## Change in volume per atom and gap between filled and empty levels across a set of tin-doped crystals that contain silicon

We start from 12 tin-doped crystals that contain silicon. For each of them the table gives the change in volume per atom and gap between filled and empty levels, calculated at the PBEsol level with GPAW 26.7.0.

| crystal | crystal structure | defect | change in volume (%) | gap between filled and empty levels (eV) |
|---|---|---|---|---|
| SiGe3 | P3m1 | Sn-doped, cell of 36 atoms | 1.307 | 0.000 |
| Si2Ge3 | R3m | Sn-doped, cell of 30 atoms | 1.559 | 0.339 |
| Si5Ge3 | Pmm2 | Sn-doped, cell of 32 atoms | 1.429 | 0.254 |
| Si3As4 | P-43m | Sn-doped, cell of 28 atoms | 1.615 | 0.000 |
| Si7Ge5 | R3 | Sn-doped, cell of 24 atoms | 1.899 | 0.233 |
| Si2Ge | Cm | Sn-doped, cell of 36 atoms | 1.222 | 0.418 |
| SiGe | zinc blende | Sn-doped, cell of 32 atoms | 1.744 | 0.449 |
| SiO2 | P4_32_12 | Sn-doped, cell of 24 atoms | 4.123 | 4.067 |
| TiSi2O6 | C222 | Sn-doped, cell of 36 atoms | 0.644 | 3.938 |
| MgSiAs2 | I-42d | Sn-doped, cell of 32 atoms | 2.014 | 1.117 |
| Zn2SiGeP4 | I-4 | Sn-doped, cell of 32 atoms | 2.204 | 1.058 |
| CoSi | P2_13 | Sn-doped, cell of 32 atoms | 2.721 | 0.000 |

If we take only the 7 crystals that contain germanium, we find a mean gap between filled and empty levels of 0.393 eV, compared with 1.824 eV for all others. We looked for a link between the gap between filled and empty levels and the change in volume per atom in this table and found none that is clear.